For 6 films with (110) faces that contain arsenic, ionisation energy and electron affinity were computed using PBE+D3(BJ) in CP2K, and the results are collected below. Geometries come from an earlier relaxation with PBE.

| crystal | crystal structure | film | ionisation energy (eV) | electron affinity (eV) |
|---|---|---|---|---|
| Mg2As2O7(110) | C2/m | 5.2 Å | 7.7 | 4.7 |
| BAs(110) | zinc blende | 10.2 Å | 5.1 | 4.6 |
| GaAs(110) | zinc blende | 6.1 Å | 5.0 | 4.6 |
| Tl2AsP(110) | – | 9 Å, P at the surface | 4.9 | 4.6 |
| TlAs(110) | – | 9 Å, As at the surface | 4.7 | 4.4 |
| Ga5Sb3As2(110) | – | 11 Å, As at the surface | 4.6 | 4.3 |

In general, ionisation energy and electron affinity go up together here, with a few departures. Of all entries, Mg2As2O7(110) has the largest electron affinity (4.7 eV) and Ga5Sb3As2(110) the smallest (4.3 eV).